Each row gives the calculated shear modulus, Poisson's ratio and transverse speed of sound of one of 9 crystals of three elements (PBEsol+D3, GPAW).

```
crystal          structure  shear modulus (GPa)  Poisson's ratio  transverse speed of sound (km/s)
SiGeC6               P-4m2                247.8             0.16                              7.53
Ga3InP4              P-43m                 44.0             0.28                              3.18
Ba4SeS3              Pm-3m                 25.4             0.26                              2.34
Zn3Te2Se             I-4m2                 25.3             0.31                              2.08
In2BiAs              P-4m2                 17.2             0.34                              1.61
Mg3ZnSe4             P-43m                 16.8             0.36                              2.09
CsCdBr3   cubic perovskite                 16.3             0.29                              1.81
CsNa2Sb            Heusler                 10.9             0.27                              1.65
CsNa2Bi            Heusler                 10.5             0.25                              1.46
```

The transverse speed of sound mostly rises with the shear modulus: a higher shear modulus tends to come with a higher transverse speed of sound. In2BiAs goes against this: its shear modulus is higher than that of CsCdBr3 (17.2 GPa against 16.3 GPa), yet its transverse speed of sound is lower (1.61 km/s against 1.81 km/s). At the extremes of transverse speed of sound stand SiGeC6 with 7.53 km/s and CsNa2Bi with 1.46 km/s.